# Calculated work function and density of states near the Fermi level of films that contain silver

The values below are work function and density of states near the Fermi level of 9 films that contain silver, computed with LDA as implemented in GPAW.

```
crystal        crystal structure                     film  work function (eV)  DOS within 0.2 eV of the Fermi level (states/eV per atom)
LiAg(0001)                     –  10 Å, Ag at the surface                4.35                                                       0.35
ZrTiAg(001)                    –  12 Å, Zr at the surface                4.41                                                       1.11
Ag2PdSn(100)                Pmmn                    4.6 Å                4.69                                                       0.54
MgAg(11-20)                 R-3m                    7.5 Å                3.96                                                       0.42
Ti3AgS3(0001)           P6_3/mmc                    6.7 Å                4.19                                                       1.09
Ag3Sn(100)                  Pmmn                    9.5 Å                4.83                                                       0.24
Al2CuAg(110)                P4mm                    4.0 Å                4.59                                                       0.39
ZnAg3(010)                  C2/m                    5.7 Å                4.71                                                       0.31
Ag2F(10-10)            CdI2 type                    5.0 Å                6.25                                                       0.18
```

The highest density of states near the Fermi level in the table belongs to ZrTiAg(001) (1.11 states/eV per atom), the lowest to Ag2F(10-10) (0.18 states/eV per atom). Crystals with a higher density of states near the Fermi level mostly have a smaller work function, though not without exception. The tendency does not hold for ZrTiAg(001) and MgAg(11-20). With 1.11 states/eV per atom against 0.42 states/eV per atom, ZrTiAg(001) leads in density of states near the Fermi level, while its work function of 4.41 eV is larger than the 3.96 eV of MgAg(11-20).